## Calculated band gaps of crystals of space group Fm-3m that contain cadmium

This table collects calculated band gaps for 10 crystals of space group Fm-3m that contain cadmium. The calculations were carried out in CP2K with PBE. The mean atomic mass in the table is not a calculated result, as it follows directly from the chemical formula.

```
crystal    mean atomic mass (u)  band gap (eV)
Li6CdCl8                     29            4.2
K6CdCl8                      42            4.1
Na6CdCl8                     36            4.1
Ba2CdWO6                     67            3.2
RbKCd2F6                     46            3.1
Cs2CdHgF6                    69            1.7
YCd3                        107            0.0
Ba2CdOsO6                    67            0.0
ScCd2SbO6                    49            0.0
CdCu6Cl8                     52            0.0
```

In most cases a higher mean atomic mass goes with a smaller band gap. One exception concerns Ba2CdWO6 and ScCd2SbO6. The mean atomic mass is higher for Ba2CdWO6 (67 u) than for ScCd2SbO6 (49 u), while the band gap of Ba2CdWO6, at 3.2 eV, is larger than that of ScCd2SbO6, at 0.0 eV. The 4 crystals that contain chlorine have a mean band gap of 3.1 eV, whereas the others have a mean of 1.3 eV.